**Maximum shift of a host atom, gap between filled and empty levels and defect formation energy of sulfur vacancies**

The maximum shift of a host atom, gap between filled and empty levels and defect formation energy shown below were not measured but calculated, with rev-vdW-DF2 in Quantum ESPRESSO 7.5, for 9 sulfur vacancies.

| crystal | crystal structure | defect | max. shift of a host atom (Å) | gap between filled and empty levels (eV) | defect formation energy (eV) |
|---|---|---|---|---|---|
| GeSb2S4 | R3m | S vacancy (site 4 of 4), cell of 27 atoms | 0.142 | 0.105 | 1.64 |
| WMoS4 | P-6m2 | S vacancy (next to 3 W), −1% biaxial strain in the (0001) plane, cell of 23 atoms | 0.055 | 0.625 | 3.12 |
| MoS2 | P6_3/mmc | S vacancy, cell of 23 atoms | 0.037 | 0.252 | 3.25 |
| Mo2SeS3 | P-6m2 | S vacancy (site 2 of 3), cell of 35 atoms | 0.083 | 0.205 | 3.28 |
| Mo4Se3S5 | P3m1 | S vacancy (site 5 of 5), cell of 35 atoms | 0.087 | 0.021 | 3.29 |
| WMo3S8 | Pmm2 | S vacancy (site 3 of 4), cell of 23 atoms | 0.048 | 0.408 | 3.35 |
| WMoSe3S | P3m1 | S vacancy (next to 3 Mo), cell of 35 atoms | 0.123 | 0.000 | 3.42 |
| Mo2TeSeS2 | P3m1 | S vacancy (site 4 of 4), cell of 35 atoms | 0.135 | 0.000 | 3.51 |
| MoSnS4 | P-6m2 | S vacancy (next to 3 Mo), cell of 23 atoms | 0.128 | 0.000 | 3.70 |

In most cases, the crystal with the larger maximum shift of a host atom of a pair is also the one whose gap between filled and empty levels is smaller, so one property tends to fall as the other rises. We should not expect the rule to hold for every pair. For the S vacancy in GeSb2S4 and the S vacancy in WMoSe3S, the maximum shift of a host atom values are 0.142 Å and 0.123 Å, so the S vacancy in GeSb2S4 has the larger one, but the gap between filled and empty levels values are 0.105 eV and 0.000 eV, and the gap between filled and empty levels of the S vacancy in GeSb2S4 is larger. If we sort the table by maximum shift of a host atom, the S vacancy in GeSb2S4 comes out on top with 0.142 Å, and the S vacancy in MoS2 sits at the bottom with 0.037 Å. The defects considered are neutral, and each energy is given for atoms that are exchanged with the pure elements.